Calculated volume per atom and density for crystals of four elements

This table reports the volume per atom and density of 13 crystals of four elements, calculated with PET-MAD-S 1.6 using UPET. No calculation is involved in the mean atomic mass, which follows from the composition given by the formula.

```json
[
  {"crystal": "Ba2CaMoO6 (I4/m)", "volume per atom (Å³)": 14.73, "mean atomic mass (u)": 51, "density (g/cm³)": 5.711},
  {"crystal": "HfWMo2N4 (P2/m)", "volume per atom (Å³)": 10.45, "mean atomic mass (u)": 76, "density (g/cm³)": 12.121},
  {"crystal": "Mg2SiSnAs4 (I-4)", "volume per atom (Å³)": 25.58, "mean atomic mass (u)": 62, "density (g/cm³)": 4.017},
  {"crystal": "GeAs2Te2S2 (I-4m2)", "volume per atom (Å³)": 24.67, "mean atomic mass (u)": 77, "density (g/cm³)": 5.209},
  {"crystal": "AlW3Mo2N6 (Cm)", "volume per atom (Å³)": 9.88, "mean atomic mass (u)": 71, "density (g/cm³)": 11.964},
  {"crystal": "Ba2SrSc2S6 (I4mm)", "volume per atom (Å³)": 27.25, "mean atomic mass (u)": 59, "density (g/cm³)": 3.571},
  {"crystal": "WMoBiP3 (Cm)", "volume per atom (Å³)": 17.06, "mean atomic mass (u)": 97, "density (g/cm³)": 9.436},
  {"crystal": "Ga2In4Sb3As3 (Amm2)", "volume per atom (Å³)": 24.84, "mean atomic mass (u)": 99, "density (g/cm³)": 6.623},
  {"crystal": "Li3AgPd2H4 (Amm2)", "volume per atom (Å³)": 10.28, "mean atomic mass (u)": 35, "density (g/cm³)": 5.584},
  {"crystal": "GaInSbAs (Pm)", "volume per atom (Å³)": 28.65, "mean atomic mass (u)": 95, "density (g/cm³)": 5.524},
  {"crystal": "ZrTi2TaSi8 (Amm2)", "volume per atom (Å³)": 14.85, "mean atomic mass (u)": 49, "density (g/cm³)": 5.522},
  {"crystal": "ZrHf2SnSe8 (I-42m)", "volume per atom (Å³)": 24.27, "mean atomic mass (u)": 100, "density (g/cm³)": 6.835},
  {"crystal": "Ba2MgInSi2 (Pmm2)", "volume per atom (Å³)": 30.56, "mean atomic mass (u)": 78, "density (g/cm³)": 4.256}
]
```

- Moving to entries with a higher density, one usually finds that the volume per atom is smaller.
- Compared with Li3AgPd2H4, WMoBiP3 has a higher density (9.436 g/cm³ vs. 5.584 g/cm³) and still a larger volume per atom (17.06 Å³ vs. 10.28 Å³), contrary to the trend.
- Although WMoBiP3 has the larger volume per atom, it is the denser of the two, because its atoms are heavier on average (97 u against 35 u for Li3AgPd2H4). Density is the mean atomic mass divided by the volume per atom, and here the difference in mass outweighs the difference in volume.
- For GaInSbAs and ZrTi2TaSi8, the density is nearly identical (5.524 g/cm³ and 5.522 g/cm³), whereas the volume per atom differs markedly (28.65 Å³ and 14.85 Å³).